**A table of computed minimum direct gaps for crystals that contain tellurium**

Computed values of the minimum direct gaps are given for 16 crystals that contain tellurium. We used LDA within Quantum ESPRESSO 7.5. Before computing these properties, we relaxed each structure with r2SCAN+D3(BJ). The calculations do not produce the mean atomic mass. We obtain it from the formula of each crystal.

| crystal | structure | mean atomic mass (u) | minimum direct gap (eV) |
|---|---|---|---|
| WTeS | R3m | 114 | 1.50 |
| W2TeSeS2 | P3m1 | 106 | 1.28 |
| WTeSe | P-3m1 | 130 | 1.26 |
| MoTeSe | P6_3mc | 101 | 1.22 |
| Mo2TeSe2S | P2_1/m | 85 | 1.21 |
| PTeH2C8F3 | P-1 | 21 | 1.14 |
| WMoTe2S2 | Cm | 100 | 1.09 |
| TeI | Aea2 | 127 | 1.08 |
| ScSbTe2Se | R3m | 100 | 0.96 |
| Mo2TeSe3 | Imm2 | 93 | 0.91 |
| WMoTeSe3 | P3m1 | 107 | 0.80 |
| Bi4Te3O3 | R3m | 127 | 0.65 |
| Sc2Sb2Te3Se3 | Pm | 95 | 0.50 |
| Bi4Te3S3 | R3m | 131 | 0.37 |
| Sb2Te2S | Cm | 106 | 0.35 |
| Ga4TeSe2S | P3m1 | 75 | 0.25 |

Knowing the mean atomic mass of a crystal here does not indicate its minimum direct gap in any clear way.